## Computed volume per atom and density of states near the Fermi level of crystals of space group C222

The table lists volume per atom and density of states near the Fermi level for 8 crystals of space group C222. All values were calculated with PBEsol in VASP 6.6.1.

| crystal | volume per atom (Å³) | DOS within 0.2 eV of the Fermi level (states/eV per atom) |
|---|---|---|
| Hf2TiSi6 | 15.187 | 0.382 |
| NiAgSn8 | 23.575 | 0.402 |
| SiGeSn2 | 21.832 | 0.419 |
| AlPd2Ge | 15.109 | 0.450 |
| InBSb2 | 21.817 | 0.453 |
| CdNiSn8 | 24.401 | 0.477 |
| In5Pb3 | 27.502 | 0.491 |
| NiCu2Ru3Mo2 | 13.024 | 0.981 |

In this table, density of states near the Fermi level and volume per atom show no clear relation.